This brief collects calculated values of surface energy and mean nearest-neighbour distance for 16 films with (11-20) faces that contain silver. All calculations were done with EAM in LAMMPS 22 Jul 2025.

| crystal | crystal structure | film | surface energy (J/m²) | mean nearest-neighbour distance (Å) |
|---|---|---|---|---|
| Ag(11-20) | P6_3/mmc | 7.2 Å | 1.08 | 2.8091 |
| Al3Ag(11-20) | P-6m2 | 7.2 Å | 1.08 | 2.7570 |
| Ag3Au(11-20) | R-3m | 5.9 Å | 1.09 | 2.7612 |
| Al4Ag3(11-20) | R3m | 7.3 Å | 1.09 | 2.7809 |
| AgAu(11-20) | WC type | 10.1 Å | 1.12 | 2.7570 |
| AlAg(11-20) | R-3m | 13.3 Å | 1.12 | 2.7975 |
| CuAg(11-20) | P3m1 | 4.1 Å | 1.17 | 2.5623 |
| NiAg(11-20) | WC type | 5.5 Å | 1.21 | 2.5246 |
| Al2CuAg(11-20) | P-6m2 | 5.7 Å | 1.25 | 2.6261 |
| AlCu2Ag2(11-20) | R3m | 7.0 Å | 1.26 | 2.6157 |
| Al2NiAg(11-20) | R3m | 4.3 Å | 1.27 | 2.6208 |
| CoAg(11-20) | WC type | 6.8 Å | 1.29 | 2.5412 |
| AgAu2Pd(11-20) | P-6m2 | 4.3 Å | 1.30 | 2.6701 |
| CoCu2Ag(11-20) | P3m1 | 6.5 Å | 1.45 | 2.5173 |
| Cu4Ag3Pt(11-20) | R3m | 6.8 Å | 1.47 | 2.5825 |
| AgPt(11-20) | WC type | 4.2 Å | 1.98 | 2.6252 |

Crystals with a higher surface energy tend to have a smaller mean nearest-neighbour distance. Compare AgAu2Pd(11-20) with CuAg(11-20): the surface energy is 1.30 J/m² for AgAu2Pd(11-20) and 1.17 J/m² for CuAg(11-20), so AgAu2Pd(11-20) has the higher surface energy. Its mean nearest-neighbour distance, however, is larger, 2.6701 Å against 2.5623 Å. The same kind of exception appears for AgPt(11-20) and NiAg(11-20). Of the two, AgPt(11-20) has the higher surface energy, 1.98 J/m² against 1.21 J/m², but its mean nearest-neighbour distance is larger: 2.6252 Å against 2.5246 Å for NiAg(11-20).